**Results for point defects in crystals that contain aluminium: distance to the site's neighbours and change in volume per atom**

The values in this table were calculated, not taken from elsewhere: distance to the site's neighbours and change in volume per atom for 18 point defects in crystals that contain aluminium, from PET-OMat-S runs in UPET.

```
crystal     crystal structure                                                                defect  mean distance to neighbours (Å)  change in volume (%)
AlIn7N8                    Pm                                            Ga-doped, cell of 32 atoms                             2.01                 −1.93
AlPtMo6                  Pm-3                                            Cu-doped, cell of 32 atoms                             2.76                 −0.75
Al3SbAsP                 P3m1  Si-doped, +2.4% biaxial strain in the (0001) plane, cell of 24 atoms                             2.45                 −0.60
AlInAsP                  Pmm2                                                                 25% S                             2.59                 −0.46
Al5GaP6                    Pm                                             S-doped, cell of 24 atoms                             2.45                 −0.46
AlGa3As3P                  Cm                                            Zn-doped, cell of 32 atoms                             2.44                 −0.14
AlCo                CsCl type                                            Cr-doped, cell of 32 atoms                             2.47                 −0.03
ZnAl                  WC type                                            Ag-doped, cell of 36 atoms                             2.86                  0.06
Al2Ga4P3N3               P3m1                                                               11.1% C                             2.02                  0.28
AlGa3AsN3                P3m1                                                               16.7% C                             2.03                  0.85
Al2GaSb3                 P3m1                                            Hg-doped, cell of 36 atoms                             2.80                  0.88
ZrAl3                  I4/mmm                                                              4.17% Hg                             2.96                  1.10
Al2CS                     R3m                                             P-doped, cell of 64 atoms                             2.34                  1.56
AlInO3                    R32                                            Pb-doped, cell of 40 atoms                             2.34                  1.60
AlGa5As6                   Cm                                                              6.67% Sn                             2.64                  1.63
AlN                 rock salt                                                               12.5% C                             2.06                  1.95
AlGaIn2O6               P-6m2                                            Pb-doped, cell of 30 atoms                             2.36                  2.11
Al2NiCu2Ag               P4mm                                            Au-doped, cell of 24 atoms                             2.66                  2.53
```

Of all the crystals in the table, Au-doped Al2NiCu2Ag came out with the largest change in volume per atom, 2.53 %, while Ga-doped AlIn7N8 came out with the smallest change in volume per atom, −1.93 %. Plotting the distance to the site's neighbours against the change in volume per atom for these crystals gave no clear pattern. For the 5 crystals that contain phosphorus, the change in volume per atom averaged −0.28 %, compared with 0.89 % for the remaining ones.